This table collects calculated density and volume per atom for 13 crystals of three elements. The calculations used PET-OMAD-S and were carried out in UPET 0.3.1. The column for mean atomic mass is derived from the formula of each crystal and involves no calculation.

| crystal | structure | mean atomic mass (u) | density (g/cm³) | volume per atom (Å³) |
|---|---|---|---|---|
| Mg3SeS2 | Cmcm | 36 | 3.2 | 18.4 |
| SrCaF4 | R-3m | 34 | 3.9 | 14.6 |
| Ga3As2P | Pmn2_1 | 65 | 5.0 | 21.8 |
| SiSnAs2 | I-42d | 74 | 5.1 | 23.9 |
| Li2InSn | Heusler | 62 | 5.4 | 19.0 |
| RuSO | Cmmm | 50 | 6.2 | 13.3 |
| TiPbSe3 | P4mm | 98 | 6.2 | 26.2 |
| ZrHfSe4 | P2_1/c | 98 | 6.6 | 24.5 |
| ZrTiNb | P-6m2 | 77 | 6.9 | 18.6 |
| InAuSe2 | P3m1 | 117 | 7.1 | 27.4 |
| Zn6WO8 | Fm-3m | 47 | 7.2 | 10.8 |
| Zr4HfO10 | Immm | 47 | 7.2 | 10.8 |
| BiSbO4 | P-4m2 | 66 | 8.6 | 12.7 |

Mg3SeS2 and ZrTiNb have nearly the same volume per atom (18.4 Å³ and 18.6 Å³) but clearly different mean atomic mass (36 u and 77 u). Ranked by volume per atom, the crystals largely follow the same ranking in mean atomic mass, but the match is not exact. One exception is Mg3SeS2 compared with BiSbO4. Its volume per atom of 18.4 Å³ exceeds the 12.7 Å³ of BiSbO4, while its mean atomic mass of 36 u is lower than the 66 u of BiSbO4. The 4 crystals that contain oxygen have a mean volume per atom of 11.9 Å³, against 21.6 Å³ for the others.